Minimum direct gap and electron affinity of films that contain cadmium

For 11 films that contain cadmium, the minimum direct gap and electron affinity given here were calculated with LAK, using VASP. All structures used here had first been relaxed with PBEsol.

```json
[
  {"crystal": "ZnCdTeSe(11-20)", "crystal structure": "P3m1", "film": "6.4 Å", "minimum direct gap (eV)": 2.302, "electron affinity (eV)": 3.4},
  {"crystal": "Cd5Te2SeS2(11-20)", "crystal structure": "R3m", "film": "4.3 Å", "minimum direct gap (eV)": 2.408, "electron affinity (eV)": 3.5},
  {"crystal": "MgCd4Te2Se3(11-20)", "crystal structure": "R3m", "film": "6.6 Å", "minimum direct gap (eV)": 2.110, "electron affinity (eV)": 3.6},
  {"crystal": "HgCdTe2(11-20)", "crystal structure": "–", "film": "9 Å, Te at the surface", "minimum direct gap (eV)": 1.273, "electron affinity (eV)": 3.9},
  {"crystal": "Cd2SeS(11-20)", "crystal structure": "P3m1", "film": "8.4 Å", "minimum direct gap (eV)": 2.383, "electron affinity (eV)": 4.0},
  {"crystal": "Mg2ZnCdS4(11-20)", "crystal structure": "R-3m", "film": "9.2 Å", "minimum direct gap (eV)": 1.471, "electron affinity (eV)": 4.0},
  {"crystal": "CdS(110)", "crystal structure": "–", "film": "10 Å, S at the surface", "minimum direct gap (eV)": 2.254, "electron affinity (eV)": 4.1},
  {"crystal": "CdHgTeS(11-20)", "crystal structure": "P3m1", "film": "8.7 Å", "minimum direct gap (eV)": 1.440, "electron affinity (eV)": 4.2},
  {"crystal": "CdHgS2(11-20)", "crystal structure": "R3m", "film": "8.3 Å", "minimum direct gap (eV)": 1.645, "electron affinity (eV)": 4.5},
  {"crystal": "Cd2As2O7(110)", "crystal structure": "C2/m", "film": "16.4 Å", "minimum direct gap (eV)": 2.808, "electron affinity (eV)": 5.1},
  {"crystal": "Sr3Cd2S5(001)", "crystal structure": "–", "film": "15 Å, Cd at the surface", "minimum direct gap (eV)": 1.557, "electron affinity (eV)": 5.2}
]
```

For the crystals listed, the minimum direct gap and the electron affinity appear to be unrelated in any clear way. At 2.808 eV, the minimum direct gap of Cd2As2O7(110) is the largest listed here. The smallest value, 1.273 eV, is that of HgCdTe2(11-20).